Using PET-MAD-S 1.6+D3(BJ) in UPET 0.3.1, we obtain the minimum optical phonon frequency, maximum zone-centre phonon frequency without LO shift, bulk modulus and formation energy of 8 crystals that contain sulfur. The table below lists the results.

| crystal | structure | min. optical phonon at Γ (cm⁻¹) | max. phonon at Γ, no LO shift (cm⁻¹) | bulk modulus (GPa) | formation energy (eV/atom) |
|---|---|---|---|---|---|
| In2Cu2SeS3 | C2 | 58.52 | 316.79 | 69.7 | -0.649 |
| Zn5TeSeS3 | Imm2 | 51.18 | 318.68 | 68.3 | -0.884 |
| Sn3Se2S4 | C2/m | 51.13 | 330.63 | 37.3 | -0.539 |
| Hf3TiSe4S4 | P3m1 | 12.91 | 330.96 | 28.7 | -1.642 |
| PtSn3Se2S6 | Cm | 28.15 | 350.00 | 41.7 | -0.540 |
| ZrHfTi2S8 | P3m1 | 20.16 | 379.10 | 41.2 | -1.723 |
| WMo3Se2S6 | Pmm2 | 28.07 | 430.52 | 55.3 | -0.973 |
| NbReMo2S8 | Imm2 | 33.22 | 439.86 | 57.8 | -1.047 |

- Where the formation energy is higher, the minimum optical phonon frequency is mostly higher too.
- The tendency does not hold for Sn3Se2S4 and In2Cu2SeS3. With -0.539 eV/atom against -0.649 eV/atom, Sn3Se2S4 has the higher formation energy, yet its minimum optical phonon frequency is lower: 51.13 cm⁻¹ against 58.52 cm⁻¹.
- PtSn3Se2S6 and Zn5TeSeS3 form a further exception: PtSn3Se2S6 has the higher formation energy (-0.540 eV/atom against -0.884 eV/atom), yet its minimum optical phonon frequency of 28.15 cm⁻¹ is lower than the 51.18 cm⁻¹ of Zn5TeSeS3.
- A close match in formation energy, -0.539 eV/atom for Sn3Se2S4 and -0.540 eV/atom for PtSn3Se2S6, comes here with a clear gap in minimum optical phonon frequency, 51.13 cm⁻¹ against 28.15 cm⁻¹.
- Sn3Se2S4 has the highest formation energy in the table, -0.539 eV/atom, and ZrHfTi2S8 has the lowest, -1.723 eV/atom.

Some of these crystals exist only on paper, and calculations of this kind do not show which of them can be made.